### Density and minimum direct gap of crystals of three elements

The table holds calculated density and minimum direct gap. It covers 9 crystals of three elements. The calculations used HISS in the unnamed plane-wave code.

```
crystal                density (g/cm³)  minimum direct gap (eV)
LaGaO3 (R-3c)                    7.353                    6.891
Zn2HgSe3 (I2_12_12_1)            7.103                    1.336
MgHg4Te5 (I-4m2)                 7.075                    0.784
SnPb3S4 (C2/m)                   6.971                    0.631
Sn2Pb3S5 (R-3m)                  6.616                    0.437
InCuO2 (R-3m)                    6.481                    3.693
YCuTe2 (I-42d)                   5.029                    2.482
ScNbO4 (P2/c)                    4.879                    6.129
Y2C3N6 (C2/m)                    3.567                    4.351
```

There is no clear link between the density and the minimum direct gap in these data. The density is highest for LaGaO3, 7.353 g/cm³, and lowest for Y2C3N6, 3.567 g/cm³.